## Transverse speeds of sound computed for crystals of space group P-4m2

For this table I ran VASP with r2SCAN on 12 crystals of space group P-4m2 and took their transverse speeds of sound from the output. The mean atomic mass I list is simply worked out from the formula of each crystal.

| crystal | transverse speed of sound (km/s) | mean atomic mass (u) |
|---|---|---|
| TlCuSe2 | 1.6 | 106 |
| AgInTe2 | 1.6 | 119 |
| Ga2PN | 3.8 | 46 |
| AlInBi2 | 1.7 | 140 |
| MgHgTe2 | 1.5 | 120 |
| Cd2SeS | 1.8 | 84 |
| AgGaS2 | 2.2 | 60 |
| InAlN2 | 3.9 | 42 |
| B2AsP | 6.1 | 32 |
| GaBN2 | 5.8 | 27 |
| In3AgP2Te2 | 2.0 | 96 |
| In3AgSb2Te2 | 1.8 | 119 |

I see a general trend: a higher mean atomic mass usually comes with a lower transverse speed of sound. One case that goes against this is AlInBi2 and TlCuSe2: AlInBi2 has the higher mean atomic mass of the two (140 u against 106 u), yet its transverse speed of sound of 1.7 km/s is higher than the 1.6 km/s of TlCuSe2. If I take only the 3 crystals that contain nitrogen, the transverse speed of sound averages 4.5 km/s. The others average 2.3 km/s.